The table lists elastic constant C11, density of states near the Fermi level and elastic constant C33 for 9 crystals of space group P4/mmm, calculated with r2SCAN in the unnamed code. The mean atomic mass is not a calculated result. It follows from the formula.

| crystal | C11 (GPa) | DOS within 0.2 eV of the Fermi level (states/eV per atom) | mean atomic mass (u) | C33 (GPa) |
|---|---|---|---|---|
| CaCdO2 | 264 | 0.061 | 46.12 | 159.43 |
| Al4Ni3Rh | 226 | 0.495 | 48.36 | 242.31 |
| Al2CuRu | 279 | 0.280 | 54.64 | 263.77 |
| Al2CuRh | 238 | 0.280 | 55.10 | 213.94 |
| TiGa | 216 | 0.612 | 58.80 | 204.80 |
| ZrHfSiC | 288 | 0.154 | 77.45 | 332.31 |
| FeNiPd2 | 265 | 0.624 | 81.84 | 256.65 |
| Ta2RuW | 448 | 0.353 | 161.70 | 459.21 |
| AuPt | 295 | 0.681 | 196.03 | 240.03 |

Crystals with a higher elastic constant C33 mostly have a higher elastic constant C11 as well. Al4Ni3Rh and CaCdO2 break the pattern. The elastic constant C33 of Al4Ni3Rh is higher (242.31 GPa against 159.43 GPa), but its elastic constant C11 is lower (226 GPa against 264 GPa). Elastic constant C11 ranges from 216 GPa for TiGa to 448 GPa for Ta2RuW.